Crystals of four elements: elastic constant C11, volume per atom, density and bulk modulus

Below are calculated values of the elastic constant C11, volume per atom, density and bulk modulus for 7 crystals of four elements. The method throughout was MEAM, run in LAMMPS 22 Jul 2025. Whether every crystal here can actually be made is not something these calculations tell us. Some are known only on paper.

| crystal | structure | C11 (GPa) | volume per atom (Å³) | density (g/cm³) | bulk modulus (GPa) |
|---|---|---|---|---|---|
| MnFe5CoNi | P4/mmm | 304 | 11.7 | 8.0 | 174.35 |
| MnFe2Co2Ni7 | P-4m2 | 271 | 11.3 | 8.5 | 188.13 |
| CrFe2Co2Ni7 | P-4m2 | 270 | 11.2 | 8.5 | 189.85 |
| MnFe2CoNi8 | P4/mmm | 269 | 11.2 | 8.6 | 183.19 |
| CrFe2CoNi8 | P4/mmm | 266 | 11.2 | 8.6 | 186.93 |
| MnFeCo3Ni3 | P4mm | 266 | 11.2 | 8.6 | 189.87 |
| MnFeCoNi5 | P4/mmm | 241 | 11.3 | 8.5 | 180.12 |

Of the crystals listed, MnFeCo3Ni3 has the highest bulk modulus, at 189.87 GPa, whilst MnFe5CoNi has the lowest, at 174.35 GPa. There is a general tendency in the table for a larger volume per atom to go with a lower bulk modulus, although it does not hold for every pair. Compare MnFe2Co2Ni7 and MnFe2CoNi8. Although MnFe2Co2Ni7 has the larger volume per atom (11.3 Å³, with 11.2 Å³ for MnFe2CoNi8), its bulk modulus is higher, at 188.13 GPa against 183.19 GPa.